Calculations with r2SCAN in VASP 6.6.1 yield the density, density of states near the Fermi level and formation energy of 17 crystals of space group P4/mmm, which the table collects. The mean atomic mass requires no calculation of the crystal. It follows from the formula alone.

| crystal | density (g/cm³) | DOS within 0.2 eV of the Fermi level (states/eV per atom) | formation energy (eV/atom) | mean atomic mass (u) |
|---|---|---|---|---|
| TaRu6W | 14.030 | 0.99 | -0.1102 | 121.4 |
| CdPd | 10.655 | 0.25 | -0.4432 | 109.4 |
| TaSnPb2O6 | 9.745 | 0.36 | -1.8964 | 81.0 |
| Hg2SeS | 9.460 | 0.42 | -0.0617 | 128.1 |
| NbCo2Ni | 9.424 | 0.33 | -0.1239 | 67.4 |
| VWSi2Ge2 | 8.709 | 0.33 | -0.1280 | 72.7 |
| NbFePb2O6 | 8.523 | 0.12 | -1.9748 | 65.9 |
| Cd7Ge | 8.275 | 0.38 | 0.0977 | 107.4 |
| Ba2HfRuO6 | 7.875 | 0.19 | -2.9007 | 65.0 |
| Al2NiRu | 7.050 | 0.33 | -0.7542 | 53.4 |
| Sr2FeBiO6 | 6.546 | 0.10 | -2.0670 | 53.6 |
| KLaRu2O6 | 6.455 | 0.20 | -1.9922 | 47.6 |
| TiNiSi2 | 5.384 | 0.46 | -0.4794 | 40.7 |
| Mn4Al5Co | 5.292 | 0.46 | -0.3666 | 41.4 |
| ScAl2InAs4 | 5.273 | 0.28 | -0.4948 | 64.2 |
| Ca2VInO6 | 4.587 | 0.07 | -2.5189 | 34.2 |
| TiNiSi4 | 4.163 | 0.35 | -0.3648 | 36.5 |

- No crystal here exceeds TaRu6W in density, and none falls below TiNiSi4.
- In most cases, where the density is higher, the mean atomic mass is higher too.
- The tendency does not hold for NbCo2Ni and Cd7Ge. Although NbCo2Ni has a higher density (9.424 g/cm³, compared with 8.275 g/cm³), its mean atomic mass is lower: 67.4 u against 107.4 u.
- The volume per atom of Cd7Ge is 21.6 Å³, while that of NbCo2Ni is 11.9 Å³. This difference outweighs the heavier atoms of Cd7Ge and makes it the less dense crystal.